**Calculated lattice parameter a, density of states near the Fermi level and formation energy of crystals of the NiAs type**

Below are 8 crystals of the NiAs type with their lattice parameter a, density of states near the Fermi level and formation energy. The values come from PBEsol calculations in CP2K 2026.2. The mean atomic mass needs no calculation beyond the formula itself.

```
crystal,a (Å),mean atomic mass (u),DOS within 0.2 eV of the Fermi level (states/eV per atom),formation energy (eV/atom)
RhBi,4.22,155.94,0.672,0.1114
PtAs,3.91,135.00,0.476,-0.2206
TiSn,3.88,83.29,0.714,-0.0828
PdSe,3.86,92.70,0.483,-0.2478
ZrTe,3.73,109.41,0.386,-0.8781
HfTe,3.67,153.05,0.335,-0.6058
TiTe,3.66,87.73,0.729,-0.6176
TaS,3.22,106.50,0.587,-0.9337
```

- The extremes of lattice parameter a are RhBi with 4.22 Å and TaS with 3.22 Å.
- Crystals with a higher formation energy mostly have a larger lattice parameter a as well.
- The tendency does not hold for TiSn and PtAs. Although TiSn has the higher formation energy of the two (-0.0828 eV/atom, -0.2206 eV/atom), its lattice parameter a of 3.88 Å is smaller than the 3.91 Å of PtAs.
- The series TiTe 3.66 Å, ZrTe 3.73 Å, HfTe 3.67 Å varies one element down a group, yet the lattice parameter a shows no steady trend.